Films with (001) faces: electron affinity and ionisation energy

I ran HSE06 calculations in VASP for 8 films with (001) faces, and the table collects their electron affinity and ionisation energy. Structure relaxation was done earlier with LDA, and I kept those structures here.

```
crystal        crystal structure                     film  electron affinity (eV)  ionisation energy (eV)
TiO2(001)               P4_2/mnm                    5.8 Å                     3.5                    7.78
Ba2SnO4(001)                   –  13 Å, Ba at the surface                     1.1                    4.76
PbS(001)               rock salt                    8.8 Å                     3.2                    4.61
Zn2Pb3S5(001)                  –  15 Å, Zn at the surface                     5.4                    5.48
BaSnPbO4(001)                  –  13 Å, Pb at the surface                     2.4                    5.92
RbF(001)                       –  11 Å, Rb at the surface                     0.8                    7.17
RbAgF2(001)                    –  11 Å, Ag at the surface                     4.0                    7.70
RbKF2(001)                     –   11 Å, K at the surface                     0.8                    7.63
```

Knowing the ionisation energy of a crystal here tells you little about its electron affinity.